The table lists the densities of states near the Fermi level of 10 crystals of space group C2/m that contain tin, which I calculated with r2SCAN in VASP 6.6.1. The calculations start from structures previously relaxed with PBEsol. The mean atomic mass requires no calculation beyond the formula itself.

```
crystal	mean atomic mass (u)	DOS within 0.2 eV of the Fermi level (states/eV per atom)
CuSn3	104.9	0.40
In2Au3Sn	156.5	0.27
Ge3Sn	84.1	0.05
CuAu3Sn4	141.2	0.31
Ge3Sn4	99.0	0.45
RuSnPb2O6	73.0	0.33
GeSn3	107.2	0.41
Ni3Sn4	93.0	0.38
In6Sn	115.4	0.42
Sr2RuSnO6	49.1	0.43
```

Of all entries, Ge3Sn4 shows the highest density of states near the Fermi level, at 0.45 states/eV per atom, while the lowest density of states near the Fermi level belongs to Ge3Sn, at 0.05 states/eV per atom. The density of states near the Fermi level and the mean atomic mass do not appear to be related in any clear way here.